Calculated values (HSE06@PBE, GPAW) of the minimum direct gap and electron affinity are listed for 13 films that contain oxygen. Structural relaxation was done separately, with PBEsol.

```
crystal           crystal structure                    film  minimum direct gap (eV)  electron affinity (eV)
SiO2(101)                    rutile                   6.8 Å                    6.371                   2.105
NbGaO4(110)                    C2/m                  10.8 Å                    5.463                   3.019
ZrHfO4(100)                    P2_1                  15.1 Å                    5.326                   2.967
Li2TaNbO6(11-20)                R-3                   7.7 Å                    4.716                   3.399
MgO(11-20)                 P6_3/mmc                   8.7 Å                    4.613                   1.960
ZrO2(001)                    rutile                   4.8 Å                    4.367                   1.536
GeO2(100)                  P4_2/mnm                   6.6 Å                    4.087                   5.884
MgZnO2(010)                      Cm                   6.5 Å                    3.877                   3.273
SrO(001)                  rock salt                  15.4 Å                    3.842                   1.002
LiGaO2(11-20)                  R-3m                   4.4 Å                    3.706                   3.167
BaO(001)                  rock salt                   8.4 Å                    3.339                   0.991
Ba2PbO4(001)                 I4/mmm                  13.3 Å                    3.068                   2.354
Ta3In3Se4O8(001)                  –  8 Å, Se at the surface                    1.715                   5.141
```

The minimum direct gap does not follow the electron affinity in any clear way. The largest electron affinity belongs to GeO2(100), at 5.884 eV. The smallest belongs to BaO(001), at 0.991 eV.